### Density and volume per atom calculated for crystals that contain manganese

We calculated the density and volume per atom of 16 crystals that contain manganese with PBE in GPAW 26.7.0. The table gives the values. The mean atomic mass was derived from the formula of each crystal rather than calculated.

| crystal | structure | density (g/cm³) | mean atomic mass (u) | volume per atom (Å³) |
|---|---|---|---|---|
| MnCrB8 | C2/m | 4.352 | 19.34 | 7.380 |
| Ti2MnZnO6 | R3 | 4.787 | 31.20 | 10.824 |
| Mn6AlGaC2 | Fm-3m | 6.753 | 45.04 | 11.074 |
| MnFe3Co2 | P-3m1 | 8.156 | 56.72 | 11.549 |
| MnSi | P2_13 | 5.938 | 41.51 | 11.608 |
| MnCd3O4 | Pm-3m | 7.287 | 57.02 | 12.994 |
| TaMn2 | P6_3/mmc | 12.236 | 96.94 | 13.155 |
| HfMnP | P4/nmm | 10.126 | 88.13 | 14.453 |
| LiMn | CsCl type | 3.536 | 30.94 | 14.530 |
| MnAl6 | Cmcm | 3.343 | 30.98 | 15.386 |
| MnTlF3 | cubic perovskite | 6.599 | 63.26 | 15.920 |
| MnH4Br2O2 | C2/m | 2.854 | 27.86 | 16.210 |
| MnCoCl2F2 | Cmmm | 3.749 | 37.13 | 16.443 |
| Mn5CuSe6 | R-3 | 6.036 | 67.67 | 18.616 |
| Mn3CdSe4 | P3m1 | 4.581 | 74.14 | 26.875 |
| RbMnBi | P4/nmm | 5.721 | 116.46 | 33.802 |

TaMn2 gave the highest density of all the crystals listed (12.236 g/cm³), and MnH4Br2O2 gave the lowest density (2.854 g/cm³). Across the table, the mean atomic mass was generally higher for crystals whose density was higher. Against this tendency, MnFe3Co2 had a higher density than RbMnBi (8.156 g/cm³ against 5.721 g/cm³) but a mean atomic mass that was lower (56.72 u against 116.46 u). We traced the lower density of RbMnBi to its volume per atom of 33.802 Å³, against 11.549 Å³ for MnFe3Co2. Its heavier atoms were not enough to offset this.